Density and density of states near the Fermi level of crystals that contain tellurium

The values in this table were calculated, not taken from elsewhere: density and density of states near the Fermi level for 10 crystals that contain tellurium, from PBE+D4 runs in CP2K. I took the mean atomic mass directly from the formula, as it did not come out of the calculations.

| crystal | density (g/cm³) | mean atomic mass (u) | DOS within 0.2 eV of the Fermi level (states/eV per atom) |
|---|---|---|---|
| Li2AuAsTe4 (P-42m) | 5.6 | 99.52 | 0.43 |
| InBiTeO (P4/nmm) | 8.1 | 116.85 | 0.43 |
| GaSbTeSe2 (R3m) | 6.3 | 95.41 | 0.17 |
| InCdTeSe (P4/mmm) | 6.9 | 108.45 | 0.23 |
| CdTe (rock salt) | 7.2 | 120.00 | 0.43 |
| CaCuTeO (Pmmm) | 4.6 | 61.81 | 0.40 |
| Bi2TeO2 (I4/mmm) | 9.4 | 115.51 | 0.06 |
| InCuTe2 (C2/m) | 7.3 | 108.39 | 0.64 |
| In2Te3 (R-3m) | 6.7 | 122.49 | 0.27 |
| KAlTeS (Pmm2) | 3.0 | 56.44 | 0.06 |

In terms of density, Bi2TeO2 was at the top with 9.4 g/cm³ and KAlTeS at the bottom with 3.0 g/cm³. Crystals with a higher density mostly had a higher mean atomic mass as well. Bi2TeO2 and In2Te3 did not fit this. The density of Bi2TeO2 was higher (9.4 g/cm³ against 6.7 g/cm³), but its mean atomic mass was lower, 115.51 u against 122.49 u. Bi2TeO2 had the lighter atoms, yet In2Te3 was less dense. The reason was the larger volume per atom of In2Te3, 30.3 Å³ compared with 20.5 Å³, since density is the mean atomic mass divided by the volume per atom.